Below are 9 point defects in crystals that contain tin. For each one, the table shows the change in volume per atom and distance to the site's neighbours that come out of our LDA calculations in VASP 6.6.1.

| crystal | crystal structure | defect | change in volume (%) | mean distance to neighbours (Å) |
|---|---|---|---|---|
| Si4SnC5 | P3m1 | P-doped, cell of 40 atoms | 2.8 | 2.181 |
| SnO2 | P4_2/mnm | Bi-doped, +3% biaxial strain in the (001) plane, cell of 24 atoms | 1.8 | 2.184 |
| Si3SnO8 | Cmmm | B-doped, cell of 24 atoms | 1.6 | 1.965 |
| InAg6Sn | P4/mmm | Sb-doped, +3% biaxial strain in the (001) plane, cell of 32 atoms | 0.2 | 2.946 |
| Si5Sn | C2/m | 16.7% In | -0.2 | 2.525 |
| SnS2 | P6_3mc | 25% Hf | -0.6 | 2.523 |
| Hf2SnC | P6_3/mmc | N-doped, cell of 32 atoms | -0.7 | 2.239 |
| SiSn | P3m1 | As-doped, cell of 24 atoms | -1.5 | 2.530 |
| YSn3 | Cu3Au type | 25% Hf | -1.7 | 3.189 |

- The change in volume per atom runs from -1.7 % for YSn3 with 25% Hf up to 2.8 % for P-doped Si4SnC5.
- The table shows a clear tendency. Crystals whose distance to the site's neighbours is larger mostly have a change in volume per atom that is smaller.
- Sb-doped InAg6Sn breaks this: its distance to the site's neighbours is 2.946 Å against 2.239 Å for N-doped Hf2SnC, so it has the larger distance to the site's neighbours, yet its change in volume per atom of 0.2 % is larger than the -0.7 % of N-doped Hf2SnC.